## Calculated Debye temperature and longitudinal speed of sound for crystals of space group P2/m that contain silver

The Debye temperature and longitudinal speed of sound of 16 crystals of space group P2/m that contain silver are given in the table. All of them were obtained from calculations with PET-OMat-S in UPET 0.3.1.

```
crystal      elastic Debye temperature (K)  longitudinal speed of sound (km/s)
Ag2Au2Pt                               188                               3.363
In6CoCu2Ag3                            197                               3.506
TiTaAg2                                233                               4.012
Co2CuAg3                               238                               3.963
AlCo2Ag3                               264                               4.160
AlCu2Ag                                284                               4.552
Cu2AgRh                                304                               4.574
CoCu2Ag                                320                               4.574
NiCu2Ag                                326                               4.705
LiV2AgO4                               334                               5.738
Co2AgPd                                334                               4.751
TiNb5Co8Ag2                            336                               5.255
Co2CuAg                                348                               4.865
Ti2NbCo4Ag                             348                               5.349
Al3Ni2Ag                               400                               5.619
Al3Co2Ag                               429                               5.794
```

- Of the crystals in the table, Al3Co2Ag has the highest longitudinal speed of sound (5.794 km/s) and Ag2Au2Pt the lowest longitudinal speed of sound (3.363 km/s).
- There is a tendency for a higher Debye temperature to go with a higher longitudinal speed of sound. It is a tendency, not a strict rule.
- An example that does not fit is Co2CuAg, whose Debye temperature of 348 K is higher than the 334 K of LiV2AgO4, while its longitudinal speed of sound, at 4.865 km/s, is lower than the 5.738 km/s of LiV2AgO4.

Keep in mind that calculations like these don't tell us whether all of these crystals can actually be made. Some of them exist only on paper.